Point defects in crystals that contain arsenic: change in volume per atom and distance to the site's neighbours

Listed below are the change in volume per atom and distance to the site's neighbours of 10 point defects in crystals that contain arsenic. The numbers come from calculations with PET-OMat-S+D3(BJ) as the method and UPET as the code.

| crystal | crystal structure | defect | change in volume (%) | mean distance to neighbours (Å) |
|---|---|---|---|---|
| K2SnAs2S6 | P-3 | 16.7% Cl | 5.90 | 2.83 |
| AlGa2Sb2As | Cmc2_1 | 12.5% Te | 0.69 | 2.73 |
| Al5In2As4P3 | R3m | Sn-doped, cell of 42 atoms | 1.94 | 2.62 |
| Al2GaAs2P | I-4m2 | 25% Se | 1.60 | 2.54 |
| TaNbAsP | Pc | Mo-doped, cell of 32 atoms | -0.58 | 2.53 |
| Al6SbAsP4 | Cm | Se-doped, cell of 36 atoms | 0.59 | 2.53 |
| Al2Ga3InAs6 | P3m1 | Ge-doped, cell of 48 atoms | 0.29 | 2.50 |
| SiPbAs2 | R3m | Al-doped, −1.5% biaxial strain in the (0001) plane, cell of 28 atoms | -0.34 | 2.50 |
| Al3Sb2As | P3m1 | Ge-doped, cell of 36 atoms | -1.14 | 2.44 |
| B2SbAs | R3m | Si-doped, cell of 28 atoms | -2.56 | 2.03 |

The largest distance to the site's neighbours in this set belongs to K2SnAs2S6 with 16.7% Cl (2.83 Å) and the smallest to Si-doped B2SbAs (2.03 Å). In most pairs of crystals, the one with the larger distance to the site's neighbours also has the larger change in volume per atom. The distance to the site's neighbours of Mo-doped TaNbAsP is larger than that of Ge-doped Al2Ga3InAs6, 2.53 Å compared with 2.50 Å, and still its change in volume per atom is smaller: -0.58 % for Mo-doped TaNbAsP, 0.29 % for Ge-doped Al2Ga3InAs6.